## Computed maximum shift of a host atom, defect formation energy and outward shift of the neighbours for point defects in crystals that contain indium

Calculated values of the maximum shift of a host atom, defect formation energy and outward shift of the neighbours are reported for 7 point defects in crystals that contain indium. The unnamed code was used throughout, with r2SCAN as the method.

<table>
<tr><th>crystal</th><th>crystal structure</th><th>defect</th><th>max. shift of a host atom (Å)</th><th>defect formation energy (eV)</th><th>mean outward shift of neighbours (Å)</th></tr>
<tr><td>Sc2InN3</td><td>P-3m1</td><td>In vacancy, cell of 47 atoms</td><td>0.112</td><td>5.4</td><td>0.10</td></tr>
<tr><td>YSc2In2N5</td><td>C2/m</td><td>In-on-Sc antisite, cell of 30 atoms</td><td>0.065</td><td>4.5</td><td>0.05</td></tr>
<tr><td>Ti2InN</td><td>P6_3/mmc</td><td>In-on-Ti antisite, cell of 32 atoms</td><td>0.135</td><td>3.9</td><td>0.10</td></tr>
<tr><td>In4SbAsP2</td><td>Amm2</td><td>In-on-Sb antisite, cell of 32 atoms</td><td>0.267</td><td>1.5</td><td>0.00</td></tr>
<tr><td>ScInO3</td><td>P6_3/mmc</td><td>Sc-on-In antisite, cell of 30 atoms</td><td>0.037</td><td>-4.6</td><td>-0.04</td></tr>
<tr><td>In2O3</td><td>Ia-3</td><td>O vacancy, cell of 39 atoms</td><td>0.144</td><td>4.3</td><td>-0.02</td></tr>
<tr><td>Li2In2Ag</td><td>R3m</td><td>Li-on-In antisite (next to 4 Ag, 3 In and 7 Li), cell of 35 atoms</td><td>0.370</td><td>-0.2</td><td>-0.08</td></tr>
</table>

A higher defect formation energy is generally accompanied by a larger outward shift of the neighbours, although the trend is not strict. A deviation is observed for the In-on-Sc antisite in YSc2In2N5 compared with the In-on-Ti antisite in Ti2InN. Its defect formation energy is higher (4.5 eV against 3.9 eV), but its outward shift of the neighbours (0.05 Å) is smaller than that of the In-on-Ti antisite in Ti2InN (0.10 Å). The mean defect formation energy amounts to 4.6 eV for the 3 crystals that contain nitrogen and to 0.3 eV for the others. Only neutral defects are treated here. Their energies are referenced to the pure elements, with which atoms are exchanged.